Below are 7 crystals with the rock-salt structure. Their band gaps come from calculations with MS2 in GPAW. Before these calculations, the structures had been relaxed with a different method, PBEsol. We did not calculate the mean atomic mass. It comes directly from the formula of each crystal.

```
crystal	band gap (eV)	mean atomic mass (u)
LiF	9.63	12.97
NaF	6.66	20.99
KF	6.66	29.05
CsCl	5.67	84.18
MgO	5.19	20.15
AgF	0.00	63.43
LaTe	0.00	133.25
```

There is a trend in the table. Crystals with a higher mean atomic mass tend to have a smaller band gap. An exception is KF. Its mean atomic mass is higher than that of MgO, at 29.05 u against 20.15 u. Its band gap is larger, though, at 6.66 eV against 5.19 eV.